## Computed mean nearest-neighbour distance and effective hole mass for crystals that contain lead

Here are 13 crystals that contain lead. Their mean nearest-neighbour distance and effective hole mass were calculated with PBE in VASP 6.6.1.

| crystal | structure | mean nearest-neighbour distance (Å) | hole mass (mₑ) |
|---|---|---|---|
| Mg2ZnPbTe4 | R3m | 2.81 | 0.937 |
| Zn5Pb2SeS6 | R3m | 2.45 | 0.545 |
| CaTi2PbO6 | I4mm | 1.98 | 0.809 |
| Tl2SnPbI6 | P4/m | 3.28 | 0.179 |
| Mg3Zn2Pb3S8 | C2/m | 2.61 | 0.369 |
| SnPbO3 | I4/m | 2.06 | 3.602 |
| Cs2Pb2I3Cl3 | P-4m2 | 3.22 | 0.264 |
| BaZr2PbO6 | Amm2 | 2.19 | 1.661 |
| MnPbS2 | C2/m | 2.71 | 0.318 |
| Nb2Pb4O9 | P-3m1 | 2.13 | 1.535 |
| Cd5PbTe5Se | P3m1 | 2.85 | 0.320 |
| SiPb2O4 | I4/mmm | 2.05 | 0.880 |
| CaAl4PbS8 | P422 | 2.39 | 1.348 |

The mean nearest-neighbour distance ranges from 1.98 Å for CaTi2PbO6 to 3.28 Å for Tl2SnPbI6. Where the mean nearest-neighbour distance is larger, the effective hole mass is mostly smaller. An exception: BaZr2PbO6 has a larger mean nearest-neighbour distance than CaTi2PbO6 (2.19 Å, 1.98 Å), and still its effective hole mass is larger (1.661 mₑ, 0.809 mₑ). A further case is Mg2ZnPbTe4, whose mean nearest-neighbour distance of 2.81 Å is larger than the 2.45 Å of Zn5Pb2SeS6, even though its effective hole mass of 0.937 mₑ is larger than the 0.545 mₑ of Zn5Pb2SeS6. SnPbO3 and SiPb2O4 have nearly the same mean nearest-neighbour distance (2.06 Å, 2.05 Å) but clearly different effective hole mass: 3.602 mₑ vs 0.880 mₑ.